I calculated the bulk modulus, shear modulus, elastic constant C33 and maximum zone-centre phonon frequency without LO shift of 8 crystals of three elements with PET-MAD-S 1.6, using UPET 0.3.1, and the values are collected in the table below.

```json
[
  {"crystal": "Al2GaP3 (P3m1)", "bulk modulus (GPa)": 79.82, "shear modulus (GPa)": 47.9, "C33 (GPa)": 163.5, "max. phonon at Γ, no LO shift (cm⁻¹)": 448.42},
  {"crystal": "La2Br3Cl3 (P-6)", "bulk modulus (GPa)": 33.32, "shear modulus (GPa)": 17.5, "C33 (GPa)": 67.8, "max. phonon at Γ, no LO shift (cm⁻¹)": 234.97},
  {"crystal": "Sc2VN3 (P-3m1)", "bulk modulus (GPa)": 244.08, "shear modulus (GPa)": 168.8, "C33 (GPa)": 460.8, "max. phonon at Γ, no LO shift (cm⁻¹)": 662.89},
  {"crystal": "Ta2NbN3 (P-6m2)", "bulk modulus (GPa)": 275.78, "shear modulus (GPa)": 220.9, "C33 (GPa)": 723.5, "max. phonon at Γ, no LO shift (cm⁻¹)": 726.86},
  {"crystal": "Ca3Br4F2 (I4/mmm)", "bulk modulus (GPa)": 21.71, "shear modulus (GPa)": 7.8, "C33 (GPa)": 97.5, "max. phonon at Γ, no LO shift (cm⁻¹)": 473.55},
  {"crystal": "Ta3WC2 (P3m1)", "bulk modulus (GPa)": 265.98, "shear modulus (GPa)": 126.3, "C33 (GPa)": 474.1, "max. phonon at Γ, no LO shift (cm⁻¹)": 643.85},
  {"crystal": "In2AsP (P3m1)", "bulk modulus (GPa)": 60.51, "shear modulus (GPa)": 27.7, "C33 (GPa)": 119.8, "max. phonon at Γ, no LO shift (cm⁻¹)": 319.00},
  {"crystal": "VAlN (P4/nmm)", "bulk modulus (GPa)": 169.73, "shear modulus (GPa)": 59.7, "C33 (GPa)": 207.9, "max. phonon at Γ, no LO shift (cm⁻¹)": 576.43}
]
```

As far as I can see, maximum zone-centre phonon frequency without LO shift and elastic constant C33 tend to rise together here. One case that goes against this is Sc2VN3 and Ta3WC2: Sc2VN3 has the higher maximum zone-centre phonon frequency without LO shift of the two (662.89 cm⁻¹ against 643.85 cm⁻¹), yet its elastic constant C33 of 460.8 GPa is lower than the 474.1 GPa of Ta3WC2. I averaged the maximum zone-centre phonon frequency without LO shift separately: 655.39 cm⁻¹ for the 3 crystals that contain nitrogen, and 423.96 cm⁻¹ for the rest. Of all the crystals here, Ta2NbN3 has the highest maximum zone-centre phonon frequency without LO shift, 726.86 cm⁻¹, and La2Br3Cl3 the lowest maximum zone-centre phonon frequency without LO shift, 234.97 cm⁻¹.